Calculated density and mean nearest-neighbour distance for crystals that contain indium

Calculations with PBE in VASP gave density and mean nearest-neighbour distance for 12 crystals that contain indium, as tabulated below. PBE typically overestimates volumes slightly, so the resulting densities are slightly low.

```
crystal,structure,density (g/cm³),mean nearest-neighbour distance (Å)
Ga5In3Sb8,P3m1,5.3,2.74
AlIn3O6,R-3,6.4,2.05
Ti2InFe4As,R-3m,8.2,2.46
Al2In3Sb5,I-4m2,4.9,2.78
InBAsN,R3m,5.8,1.85
Sc2InBN4,I-4m2,5.0,1.86
Ga2InAuSb4,Pm,6.2,2.71
Al2Ga3InSb6,Cm,4.9,2.70
LuIn3O6,Cm,7.4,2.12
InAuSn,P3m1,9.5,2.84
GaInTeSe,C2,5.4,2.72
InAg7O4,C2/m,6.7,2.11
```

Density does not follow mean nearest-neighbour distance in any clear way across this table. Of the crystals, 4 contain antimony. Their density averages 5.3 g/cm³, against 6.8 g/cm³ for the remainder.